### Calculated band gap and effective hole mass of crystals of space group Imm2

The following table contains 8 crystals of space group Imm2. For each, the band gap and effective hole mass were computed with PBEsol in SIESTA 5.4.2. The atomic positions and cell parameters were fixed at the result of a preceding relaxation with r2SCAN.

```
crystal    band gap (eV)  hole mass (mₑ)
ZnSiO3             2.651           0.965
ZrHfPb2O6          2.582           0.580
Hf3Si3N8           1.430           1.904
ZnCd2S3            1.358           0.321
Al5As3P2           1.244           0.394
MgZn4O5            1.155           0.608
Ga5As3P2           1.019           0.143
B5Sb3As2           0.695           0.227
```

- Of the crystals in the table, ZnSiO3 has the largest band gap at 2.651 eV, and B5Sb3As2 the smallest at 0.695 eV.
- A larger band gap mostly goes together with a larger effective hole mass in this table.
- Not every pair follows the trend, however. ZnCd2S3 has a larger band gap than MgZn4O5, with 1.358 eV compared with 1.155 eV, but its effective hole mass of 0.321 mₑ is smaller than the 0.608 mₑ of MgZn4O5.
- The mean band gap is 2.129 eV for the 3 crystals that contain oxygen and 1.149 eV for all other crystals in the table.